# Density and lattice parameter a in a set of crystals with the half-Heusler structure

The following table gives calculated values for the density and lattice parameter a of 8 crystals with the half-Heusler structure. All values come from MS2 calculations performed in GPAW 26.7.0.

```
crystal,density (g/cm³),a (Å)
ScRhSe,6.809,6.0484
LiTlC,8.774,5.5295
ScRhTe,7.502,6.2479
NbRhSi,7.367,5.8661
LiInSi,4.142,6.2170
ScRhS,5.770,5.9166
LiGaC,4.754,4.9852
LiGaSi,3.420,5.8815
```

The values of the density and the lattice parameter a vary independently of each other in this table, as far as can be seen. Splitting the table into the 3 crystals that contain scandium and the remainder gives mean lattice parameters a of 6.0710 Å and 5.6959 Å, respectively. The extremes of the lattice parameter a in this set are ScRhTe, at 6.2479 Å, and LiGaC, at 4.9852 Å, the former being the largest and the latter the smallest.